**Exercise: maximum zone-centre phonon frequency without LO shift, volume per atom and minimum direct gap for crystals of space group P-3m1**

We look at 13 crystals of space group P-3m1. The table gives their maximum zone-centre phonon frequency without LO shift, volume per atom and minimum direct gap. The values were calculated in the unnamed code with PBE. The mean atomic mass was worked out from the formula. It is not a result of the calculations.

```
crystal,"max. phonon at Γ, no LO shift (cm⁻¹)",volume per atom (Å³),mean atomic mass (u),minimum direct gap (eV)
Cs2TlPb3I9,120,52.00,148.9,1.52
HgSnPb4Te6,121,33.88,159.5,0.59
Cs3Sb2Br9,198,40.89,97.2,2.01
Pb3TeS2,212,29.67,135.6,0.62
Cs2PtF6,544,20.41,63.9,2.66
YAl2N3,699,10.53,30.8,1.47
AlGaCu2O4,746,10.80,36.0,1.95
Ba3MgNb2O9,754,13.99,51.1,3.02
La2Al3BiO9,755,11.03,47.4,2.87
La2YAl3O9,784,10.81,39.4,3.50
ZrSn2Pb3O9,787,14.26,72.9,2.69
La2ScAl3O9,799,10.64,36.5,2.21
LaAl2BiO6,840,13.51,49.8,2.52
```

The volume per atom and the mean atomic mass mostly rise together. A crystal with a larger volume per atom usually has a higher mean atomic mass. The trend has exceptions. One is Cs2TlPb3I9. Its volume per atom is 52.00 Å³, above the 33.88 Å³ of HgSnPb4Te6. But its mean atomic mass, 148.9 u, is lower than the 159.5 u of HgSnPb4Te6. On average, the volume per atom is 37.77 Å³ for the crystals that contain caesium, of which there are 3. It is 15.91 Å³ for the rest. Cs2TlPb3I9 has the largest volume per atom in the table, 52.00 Å³. The smallest volume per atom belongs to YAl2N3, with 10.53 Å³.

A volume from PBE is usually slightly larger than the measured one. This makes the density slightly too low.